Calculated net spin moment per atom, volume per atom and degree of spin polarisation near the Fermi level of crystals that contain platinum

Using the unnamed code with HSEsol, the net spin moment per atom, volume per atom and degree of spin polarisation near the Fermi level were calculated for 7 crystals that contain platinum, and the results are gathered in the table. Unlike the other columns, the mean atomic mass comes from the formula alone rather than from the calculations.

| crystal | structure | net moment per atom (μB) | mean atomic mass (u) | volume per atom (Å³) | degree of spin polarisation (%) |
|---|---|---|---|---|---|
| Fe2PtSn | F-43m | 1.5 | 106.37 | 14.76 | 25.2 |
| MnFe2Pt5 | I4/mmm | 1.6 | 142.75 | 14.44 | 1.0 |
| Fe2PdPt5 | I4/mmm | 1.3 | 149.19 | 14.31 | 21.8 |
| Fe2CoPt5 | I4/mmm | 1.5 | 143.25 | 14.03 | 3.6 |
| Fe2NiPt5 | I4/mmm | 1.4 | 143.22 | 13.94 | 34.7 |
| Fe3Pt | Cu3Au type | 2.5 | 90.65 | 13.10 | 77.6 |
| Co3Pt | Cu3Au type | 1.6 | 92.97 | 12.17 | 60.5 |

Of all entries, Fe2PtSn shows the largest volume per atom, 14.76 Å³, and Co3Pt the smallest, 12.17 Å³. In this set the volume per atom and the degree of spin polarisation near the Fermi level pull in opposite directions: where the volume per atom is larger, the degree of spin polarisation near the Fermi level is mostly lower. Not every crystal follows this pattern. Compare Fe2PtSn and Fe2CoPt5, whose volume per atom values are 14.76 Å³ and 14.03 Å³, respectively. Although the volume per atom of Fe2PtSn is larger, its degree of spin polarisation near the Fermi level (25.2 %) is higher than that of Fe2CoPt5 (3.6 %).